For 6 crystals with the rock-salt structure we have calculated the lattice parameter a and density with LDA, and the runs were done in ABINIT 10.8.3. The results are tabulated below. The mean atomic mass is not a calculated result. It follows directly from the formula.

| crystal | a (Å) | mean atomic mass (u) | density (g/cm³) |
|---|---|---|---|
| TiC | 4.263 | 30 | 5.1 |
| ZrC | 4.643 | 52 | 6.8 |
| GdP | 5.554 | 94 | 7.3 |
| TbSe | 5.670 | 119 | 8.7 |
| NdN | 4.941 | 79 | 8.7 |
| HfC | 4.562 | 95 | 13.3 |

Where the density is higher, the mean atomic mass is mostly higher as well, though not in every case. Compare NdN and GdP. Although NdN has the higher density (8.7 g/cm³, with 7.3 g/cm³ for GdP), its mean atomic mass is lower, at 79 u against 94 u. Volume per atom explains it: 21.42 Å³ for GdP and 15.07 Å³ for NdN. That difference outweighs the heavier atoms of GdP, so GdP ends up the less dense of the two. In the series TiC 5.1 g/cm³, ZrC 6.8 g/cm³, HfC 13.3 g/cm³, only one element is swapped for the next one down its group, and the density increases at every step.